## Crystals of space group Pmmn and their volume per atom, formation energy and density

This table covers 12 crystals of space group Pmmn. For each, it gives the volume per atom, formation energy and density. We calculated them with PBEsol in VASP.

```
crystal   volume per atom (Å³)  formation energy (eV/atom)  density (g/cm³)
PtSi                     14.33                     -0.6877           12.934
HfTa3Si4                 15.80                     -0.3607           10.949
Zr3HfSi4                 17.54                     -0.6155            6.681
ScInN2                   11.89                     -0.9390            6.557
Al2RuN3                   8.78                     -0.7045            6.212
SnPbCl2O                 22.40                     -1.1938            6.121
HfTi3Si4                 15.07                     -0.5896            5.986
ScGaN2                   10.34                     -1.1070            5.729
CrAl2N3                   8.38                     -1.0751            4.888
ScAlN2                    9.82                     -1.6573            4.227
CaZnS2                   19.13                     -1.3183            3.681
Mg2SeS                   18.77                     -1.3675            3.531
```

The formation energy tends to follow the density. When the density is higher, the formation energy is mostly higher. ScInN2 and HfTi3Si4 break the pattern. The density is 6.557 g/cm³ for ScInN2 and 5.986 g/cm³ for HfTi3Si4. The formation energy is -0.9390 eV/atom for ScInN2 and -0.5896 eV/atom for HfTi3Si4, so that of ScInN2 is lower. The 4 crystals that contain silicon have a mean formation energy of -0.5634 eV/atom. The others have a mean of -1.1703 eV/atom. In this table, the formation energy of HfTa3Si4 is the highest, at -0.3607 eV/atom. That of ScAlN2 is the lowest, at -1.6573 eV/atom. Along ScAlN2 -1.6573 eV/atom, ScGaN2 -1.1070 eV/atom, ScInN2 -0.9390 eV/atom, only one element is replaced, each time by the next one down its group. Each step raises the formation energy.